# Crystals of space group Cm: density and mean nearest-neighbour distance

The table holds calculated density and mean nearest-neighbour distance. It covers 8 crystals of space group Cm. The calculations used PBEsol in GPAW. The calculations describe each crystal but not its preparation. Some of these crystals are purely theoretical.

```
crystal	density (g/cm³)	mean nearest-neighbour distance (Å)
AlGaIn4As6	5.31	2.517
Al3Ga2InAs6	4.57	2.469
Si4Ge5Pb	4.92	2.424
Ge11C	5.38	2.303
Al2GaAu3Te6	6.78	2.638
Na2TiZnSe3S	3.73	2.491
NbWAsP3	7.92	2.440
CdFeSe2	5.60	2.446
```

In this table the density and the mean nearest-neighbour distance show no clear relation. The density ranges from 3.73 g/cm³ for Na2TiZnSe3S to 7.92 g/cm³ for NbWAsP3.